The table below lists the change in volume per atom, density of states near the Fermi level and distance to the site's neighbours of 13 point defects in crystals that contain nickel, all calculated with LDA in CP2K.

```
crystal     crystal structure                                                                defect  change in volume (%)  DOS within 0.4 eV of the Fermi level (states/eV per atom)  mean distance to neighbours (Å)
CoNi3Si8                 Cmmm                                            As-doped, cell of 24 atoms                   1.9                                                      0.243                             2.56
Co3NiSi8                Pm-3m                                                              6.25% As                   1.1                                                      0.243                             2.31
NiSi2                  I4/mmm  Co-doped, −0.75% biaxial strain in the (001) plane, cell of 24 atoms                  −0.8                                                      0.250                             2.28
NiSi                    P2_13                                                              6.25% Sn                   2.8                                                      0.361                             2.53
AlNi                     Cmmm                       25% Mn, +1.6% biaxial strain in the (110) plane                   0.2                                                      0.385                             2.48
NiCuSb2                 P-3m1                                                              16.7% Al                   2.7                                                      0.408                             2.69
Al2Ni               CdI2 type                                            Sn-doped, cell of 27 atoms                   2.5                                                      0.421                             2.55
Co2NiS4                spinel                                            Sb-doped, cell of 28 atoms                   6.0                                                      0.479                             2.45
Ti3NiSi4                   Pm                                                              12.5% Ge                   0.5                                                      0.501                             2.59
TiAl2NiCu4               Pmmm                         25% Ge, +1% biaxial strain in the (010) plane                   0.6                                                      0.561                             2.65
NiS                 NiAs type                     16.7% P, −1.5% biaxial strain in the (0001) plane                   0.7                                                      0.590                             2.23
Ni2B                   I4/mcm                                                                25% Ga                  10.2                                                      0.684                             2.26
AlNi3              Cu3Au type                                                                25% Ge                   0.2                                                      0.910                             2.46
```

The distance to the site's neighbours of Sb-doped Co2NiS4 is 2.45 Å, almost that of AlNi3 with 25% Ge, 2.46 Å. Their densities of states near the Fermi level, 0.479 states/eV per atom and 0.910 states/eV per atom, are clearly apart. In this table, distance to the site's neighbours and density of states near the Fermi level show no clear relation. Splitting the table helps: the 5 entries that contain silicon average 0.320 states/eV per atom in density of states near the Fermi level, the remaining ones 0.555 states/eV per atom.